Table of crystals of space group Imm2 that contain phosphorus with formation energy, lattice thermal conductivity at 300 K and lattice parameter a

For 13 crystals of space group Imm2 that contain phosphorus I ran r2SCAN calculations in the unnamed plane-wave code. The table gives the resulting formation energy, lattice thermal conductivity at 300 K and lattice parameter a.

| crystal | formation energy (eV/atom) | lattice thermal conductivity at 300 K (W/(m K)) | a (Å) |
|---|---|---|---|
| CuSi2P3 | -0.2700 | 30 | 3.6835 |
| AuSi2P3 | -0.1771 | 9 | 3.7378 |
| Ga5AsP4 | -0.5086 | 48 | 3.8863 |
| AlGa2AsP2 | -0.5628 | 43 | 3.9093 |
| Ga2InP3 | -0.4603 | 49 | 3.9510 |
| Ga5As4P | -0.4682 | 33 | 3.9785 |
| Al5As4P | -0.6538 | 52 | 3.9867 |
| Ga2In3P5 | -0.4165 | 38 | 4.0366 |
| GaIn4As2P3 | -0.3845 | 20 | 4.1592 |
| Al3Sb2P | -0.3856 | 38 | 4.2034 |
| GaIn4Sb2P3 | -0.2783 | 11 | 4.2858 |
| In5As4P | -0.3866 | 24 | 4.2931 |
| In3Sb2P | -0.2577 | 12 | 4.4876 |

The lattice thermal conductivity at 300 K and the formation energy tend to move in opposite directions here. Compare CuSi2P3 and GaIn4As2P3. The lattice thermal conductivity at 300 K of CuSi2P3 is higher (30 W/(m K) against 20 W/(m K)), but its formation energy, -0.2700 eV/atom, is higher than that of GaIn4As2P3, -0.3845 eV/atom. 3 crystals contain aluminium. Their lattice thermal conductivity at 300 K averages 44 W/(m K), against 27 W/(m K) for the remaining ones. Not all of these crystals are known to be makeable. Some are only hypothetical, and calculations like these do not settle the question.